## Calculated electron affinity, ionisation energy and band gap of films with (100) faces

The electron affinity, ionisation energy and band gap of 12 films with (100) faces are listed in the table below. All values were calculated at the PBEsol level with SIESTA. Prior to these calculations, all structures were relaxed at the r2SCAN level.

| crystal | crystal structure | film | electron affinity (eV) | ionisation energy (eV) | band gap (eV) |
|---|---|---|---|---|---|
| YSc4N5(100) | C2/m | 13.9 Å | 3.338 | 3.604 | 0.3 |
| LaBC(100) | I4mm | 8.0 Å | 1.216 | 1.799 | 0.6 |
| ZrSeO(100) | P4/nmm | 7.3 Å | 3.928 | 5.129 | 1.2 |
| Si2Ge3Sn(100) | Pmn2_1 | 8.1 Å, H-capped | 3.262 | 4.476 | 1.2 |
| Cd5TeSe2S2(100) | I-4m2 | 6.5 Å | 4.006 | 5.365 | 1.4 |
| Pb2SeS(100) | P4/nmm | 4.3 Å | 3.099 | 4.685 | 1.6 |
| HfNbNO3(100) | P2_1 | 9.9 Å | 4.344 | 6.837 | 2.5 |
| Mg5ZnO6(100) | C2/m | 19.0 Å | 1.430 | 4.891 | 3.5 |
| Ca3H2I4(100) | I4/mmm | 8.9 Å | 2.588 | 6.067 | 3.5 |
| Sc2O3(100) | C2/m | 11.3 Å | 2.780 | 6.462 | 3.7 |
| HfO2(100) | Pca2_1 | 7.8 Å | 2.975 | 7.029 | 4.1 |
| YOF(100) | P4/nmm | 3.8 Å | 0.742 | 5.516 | 4.8 |

A higher ionisation energy is generally accompanied by a larger band gap, although the trend is not strict. This tendency does not hold for HfNbNO3(100) and YOF(100). Although HfNbNO3(100) has the higher ionisation energy of the two (6.837 eV against 5.516 eV), its band gap, 2.5 eV, is smaller than that of YOF(100), 4.8 eV.

An additional counterexample is provided by ZrSeO(100) relative to Pb2SeS(100). The higher ionisation energy is found for ZrSeO(100) (5.129 eV, as opposed to 4.685 eV), while the band gap of ZrSeO(100), at 1.2 eV, is smaller than that of Pb2SeS(100) at 1.6 eV. When the crystals are grouped, the 6 that contain oxygen show a mean band gap of 3.3 eV, while the remainder show 1.4 eV.